Listed below are the longitudinal speed of sound, transverse speed of sound and Poisson's ratio of 6 crystals that contain aluminium. All values were calculated with PBEsol+D3(BJ) using VASP.

```
crystal             longitudinal speed of sound (km/s)  transverse speed of sound (km/s)  Poisson's ratio
LaAl2SbO6 (P4/mmm)                               7.763                               4.5            0.239
Al4AsP3 (P-43m)                                  7.247                               4.0            0.284
Al4As3P (Amm2)                                   6.230                               3.4            0.281
Al4As3P (P-43m)                                  6.232                               3.4            0.281
Al4SbAs3 (P-43m)                                 5.482                               3.0            0.282
AlSb (zinc blende)                               4.714                               2.6            0.287
```

A transverse speed of sound of 4.5 km/s is calculated for LaAl2SbO6, the highest value in the table. The lowest, 2.6 km/s, belongs to AlSb. The longitudinal speed of sound mostly increases along with the transverse speed of sound.